This table holds calculated surface energy and mean nearest-neighbour distance for 7 films with (10-10) faces, obtained with MACE-MPA-0 in MACE.

| crystal | crystal structure | film | surface energy (J/m²) | mean nearest-neighbour distance (Å) |
|---|---|---|---|---|
| TiSiC2(10-10) | P6_3mc | 8.4 Å | 1.912 | 1.8856 |
| NbN(10-10) | NiAs type | 5.2 Å | 1.825 | 2.1426 |
| VGaC2(10-10) | P6_3mc | 5.7 Å | 1.110 | 1.8902 |
| ZnO(10-10) | wurtzite | 11.4 Å | 0.894 | 1.9524 |
| AlAuO2(10-10) | P6_3/mmc | 12.7 Å | 0.817 | 1.9680 |
| CrPtSb2(10-10) | P-3m1 | 10.7 Å | 0.675 | 2.7334 |
| CuCl(10-10) | wurtzite | 13.3 Å | −0.099 | 2.2970 |

A larger mean nearest-neighbour distance tended to go with a lower surface energy. NbN(10-10) and ZnO(10-10) went against this. NbN(10-10) had the larger mean nearest-neighbour distance, 2.1426 Å against 1.9524 Å, but its surface energy, 1.825 J/m², was higher than the 0.894 J/m² of ZnO(10-10). For surface energy, the extremes were TiSiC2(10-10) at 1.912 J/m² and CuCl(10-10) at −0.099 J/m².